**Calculated distance to the site's neighbours and change in volume per atom for point defects in crystals that contain tellurium**

Listed here are 8 point defects in crystals that contain tellurium together with their distance to the site's neighbours and change in volume per atom. The values were computed with r2SCAN+D3(BJ) in the unnamed plane-wave code.

```
crystal     crystal structure                      defect  mean distance to neighbours (Å)  change in volume (%)
ZrHfTe2Se2               P3m1                    12.5% Bi                            3.065                  -0.3
CdHg2Te2Se               P3m1  Br-doped, cell of 24 atoms                            3.021                   2.6
As2Te3                   C2/m                    16.7% Bi                            2.903                  -2.6
Bi2TeI                   R-3m  As-doped, cell of 32 atoms                            2.832                  -2.3
CdHg3Te4                 Pmm2  Ga-doped, cell of 32 atoms                            2.679                  -0.3
YSiTe3                  P-31m  Cl-doped, cell of 30 atoms                            2.671                  -1.2
Hf2TeSeS2                P3m1                    12.5% Sc                            2.538                  -0.1
Mo2Te3Se                 P3m1  As-doped, cell of 24 atoms                            2.529                  -0.9
```

- Among these crystals the change in volume per atom is largest for Br-doped CdHg2Te2Se (2.6 %) and smallest for As2Te3 with 16.7% Bi (-2.6 %).
- No clear connection between the distance to the site's neighbours and the change in volume per atom is apparent in these data.
- The 4 crystals that contain selenium have a mean change in volume per atom of 0.3 %. The others have a mean of -1.6 %.